# Calculated work function and density of states near the Fermi level of films that contain silicon

Calculated values of work function and density of states near the Fermi level for 7 films that contain silicon are collected in the table. All calculations used HSE06 and were run in VASP. The crystal structures had been relaxed beforehand with r2SCAN.

| crystal | crystal structure | film | work function (eV) | DOS within 0.2 eV of the Fermi level (states/eV per atom) |
|---|---|---|---|---|
| ScAuSi(11-20) | P-6m2 | 4.2 Å | 4.340 | 0.506 |
| Ni2Si(111) | antifluorite | 15.2 Å | 4.546 | 0.397 |
| NiSi(001) | Pnma | 5.5 Å | 4.298 | 0.377 |
| Si7C(100) | C2/m | 11.2 Å | 4.507 | 0.262 |
| ZrTiSi4(010) | P-1 | 15.1 Å | 3.781 | 0.240 |
| BaSi2(11-20) | CdI2 type | 10.1 Å | 2.998 | 0.195 |
| CaSi2(11-20) | R-3m | 7.7 Å | 3.525 | 0.168 |

No crystal in the table exceeds ScAuSi(11-20) in density of states near the Fermi level, at 0.506 states/eV per atom, and none falls below CaSi2(11-20), at 0.168 states/eV per atom. Ordered by density of states near the Fermi level, the crystals fall roughly into the same order of work function. One departure from this trend concerns ScAuSi(11-20) and Ni2Si(111). Although the density of states near the Fermi level of ScAuSi(11-20) is higher (0.506 states/eV per atom versus 0.397 states/eV per atom), its work function is smaller (4.340 eV versus 4.546 eV).